# Calculated mean nearest-neighbour distance, energy above the bulk and electron affinity of sheets that contain sulfur

Listed here are 9 sheets that contain sulfur together with their mean nearest-neighbour distance, energy above the bulk and electron affinity, which were computed with rev-vdW-DF2 using Quantum ESPRESSO.

```
crystal            form  mean nearest-neighbour distance (Å)  energy above the bulk (J/m²)  electron affinity (eV)
ZrSnS4     single layer                               2.5662                         0.291                     6.5
HfS2       single layer                               2.5691                         0.293                     6.0
Hf3TiS8    single layer                               2.4896                         0.328                     5.6
ZrS2           2 layers                               2.5671                         0.338                     5.5
Zr2Hf3S10      2 layers                               2.5516                         0.329                     5.5
ZrHfS4     single layer                               2.5515                         0.323                     5.4
PdS2           3 layers                               2.1895                         0.435                     4.8
GePbS3     single layer                               2.3303                         0.401                     3.9
Sn4SeS3    single layer                               2.6490                         0.498                     3.5
```

The energy above the bulk ranges from 0.291 J/m² for ZrSnS4 up to 0.498 J/m² for Sn4SeS3. The energy above the bulk and the electron affinity tend to move in opposite directions: where the energy above the bulk is higher, the electron affinity is mostly smaller. This is not without exceptions. ZrS2, whose energy above the bulk of 0.338 J/m² is higher than that of ZrHfS4 (0.323 J/m²), has an electron affinity of 5.5 eV, which is larger than the 5.4 eV of ZrHfS4. The 4 crystals that contain hafnium have a mean energy above the bulk of 0.318 J/m², while the remaining ones average 0.393 J/m².